Here we have 8 crystals of space group P4/mmm that contain arsenic. Their volume per atom and density were computed with PET-OMat-S, using UPET. The formula alone gives the mean atomic mass, so that column does not depend on the calculations.

| crystal | volume per atom (Å³) | density (g/cm³) | mean atomic mass (u) |
|---|---|---|---|
| InPt5As | 16.83 | 16.42 | 166 |
| CsPb4As3 | 36.45 | 6.76 | 148 |
| TlPd5As | 16.96 | 11.35 | 116 |
| EuPd2As2 | 19.75 | 8.65 | 103 |
| MgCuAsBr | 20.13 | 5.01 | 61 |
| Ba2InAsO6 | 14.30 | 6.51 | 56 |
| Al2AsP | 17.52 | 3.79 | 40 |
| Mg4As2S | 22.23 | 2.98 | 40 |

The density runs from 2.98 g/cm³ for Mg4As2S up to 16.42 g/cm³ for InPt5As. The density and the mean atomic mass tend to go up together: where the density is higher, the mean atomic mass is mostly higher as well. The tendency does not hold for TlPd5As compared with CsPb4As3. Although the density of TlPd5As is higher, at 11.35 g/cm³ against 6.76 g/cm³, its mean atomic mass of 116 u is lower than the 148 u of CsPb4As3. CsPb4As3 has heavier atoms than TlPd5As, yet it is less dense. That is because its atoms take up more room: 36.45 Å³ per atom compared with 16.96 Å³.